### Density and volume per atom of crystals of space group P4/mmm that contain nitrogen

Here we look at 8 crystals of space group P4/mmm that contain nitrogen. Their density and volume per atom were calculated in VASP with PBE, and the table below shows the results. Keep in mind that the mean atomic mass needs no calculation at all: the formula alone determines it.

| crystal | mean atomic mass (u) | density (g/cm³) | volume per atom (Å³) |
|---|---|---|---|
| WSiSN2 | 54.40 | 7.84 | 11.52 |
| LuScN2 | 61.98 | 8.71 | 11.81 |
| Zr2NbN3 | 52.90 | 5.09 | 17.25 |
| GaIn2N | 78.34 | 7.19 | 18.09 |
| TlPdN | 108.27 | 8.43 | 21.34 |
| Ho3N | 127.20 | 8.67 | 24.35 |
| In2SbN3 | 65.57 | 4.43 | 24.60 |
| BaTlN | 118.57 | 6.98 | 28.21 |

The volume per atom is largest for BaTlN, at 28.21 Å³, and smallest for WSiSN2, at 11.52 Å³. There is a general tendency in the table for the volume per atom to increase as the mean atomic mass increases. You can see an exception in TlPdN and In2SbN3: TlPdN has the higher mean atomic mass of the two, 108.27 u compared with 65.57 u, and still its volume per atom (21.34 Å³) is smaller than that of In2SbN3 (24.60 Å³).